## Calculated shear modulus, Debye temperature and elastic constant C33 of crystals that contain iridium

Below you will find 15 crystals that contain iridium, each with its shear modulus, Debye temperature and elastic constant C33. These numbers were calculated, not measured: the method is MACE-MPA-0, and the program is MACE. These results don't tell us which crystals can be made in practice. Some of the crystals here exist only on paper.

| crystal | shear modulus (GPa) | elastic Debye temperature (K) | C33 (GPa) |
|---|---|---|---|
| Al3NiIrRu (P4mm) | 108 | 482.61 | 334 |
| MnIrGe2 (P6/mmm) | 68 | 341.97 | 241 |
| LiAgIr2O6 (R3) | 54 | 368.45 | 164 |
| CoIrRu2 (P3m1) | 169 | 483.71 | 505 |
| Ni2Ir7 (P-31m) | 174 | 412.94 | 584 |
| BaIrGe (P4/nmm) | 17 | 158.31 | 28 |
| TiIr2W (P4/mmm) | 99 | 325.16 | 373 |
| Al7Ir3WMo (P312) | 69 | 359.53 | 275 |
| IrRu5 (R32) | 224 | 552.88 | 668 |
| LiCuIr2O6 (R3) | 54 | 379.22 | 165 |
| NbAl2Ir (I-4m2) | 54 | 329.13 | 249 |
| NbIr (P4/mmm) | 104 | 351.45 | 424 |
| LiAuIr2O6 (R3) | 45 | 316.60 | 182 |
| Al2PtIr (P4/mmm) | 85 | 353.63 | 331 |
| Hf2Al3Ir (R-3m) | 81 | 362.48 | 269 |

Of all the crystals in the table, IrRu5 has the highest Debye temperature, 552.88 K, and BaIrGe has the lowest, 158.31 K. Crystals with a higher shear modulus mostly have a higher Debye temperature as well. TiIr2W and LiAgIr2O6 go against this. With 99 GPa, TiIr2W has the higher shear modulus (for LiAgIr2O6 it is 54 GPa), but the Debye temperature of TiIr2W, 325.16 K, is lower than that of LiAgIr2O6, 368.45 K. Averaged over the 3 crystals that contain ruthenium, the Debye temperature is 506.40 K. Over all the others, it is 338.24 K.